Table of calculated change in volume per atom, substitution energy and distance to the site's neighbours: hafnium-doped crystals that contain oxygen

The table lists the change in volume per atom, substitution energy and distance to the site's neighbours of 8 hafnium-doped crystals that contain oxygen, calculated with SevenNet-l3i5 in SevenNet.

```
crystal    crystal structure                      defect  change in volume (%)  substitution energy (eV)  mean distance to neighbours (Å)
TiO2                  P3_121  Hf-doped, cell of 27 atoms                 2.195                      -0.8                           1.9486
TiGe2SnO6                R3m  Hf-doped, cell of 40 atoms                 2.004                      -1.6                           2.0947
LiTiO2              I4_1/amd  Hf-doped, cell of 32 atoms                 2.906                      -0.4                           2.0863
ZrO2                  P2_1/c  Hf-doped, cell of 24 atoms                -0.548                      -0.6                           2.1632
Ba2Zr7O16                R-3  Hf-doped, cell of 25 atoms                -0.542                      -0.7                           2.1110
Zr3TiO8                I-42m  Hf-doped, cell of 24 atoms                -0.209                      -0.6                           2.0366
LaYAl2O6                 R32  Hf-doped, cell of 40 atoms                -2.078                       2.6                           2.1785
LaAlO3                  R-3c  Hf-doped, cell of 40 atoms                -1.099                       2.7                           2.6209
```

The largest change in volume per atom belongs to Hf-doped LiTiO2 (2.906 %), the smallest to Hf-doped LaYAl2O6 (-2.078 %). Crystals with a larger change in volume per atom mostly have a smaller distance to the site's neighbours. The tendency does not hold between Hf-doped TiGe2SnO6 and Hf-doped Zr3TiO8: the change in volume per atom is 2.004 % for Hf-doped TiGe2SnO6 and -0.209 % for Hf-doped Zr3TiO8, but the distance to the site's neighbours is 2.0947 Å for Hf-doped TiGe2SnO6 and 2.0366 Å for Hf-doped Zr3TiO8, so Hf-doped TiGe2SnO6 has the larger distance to the site's neighbours. The 4 crystals that contain titanium have a mean change in volume per atom of 1.724 %, the others a mean of -1.067 %. All defects carry no charge. Their energies assume that atoms are exchanged with the pure elements.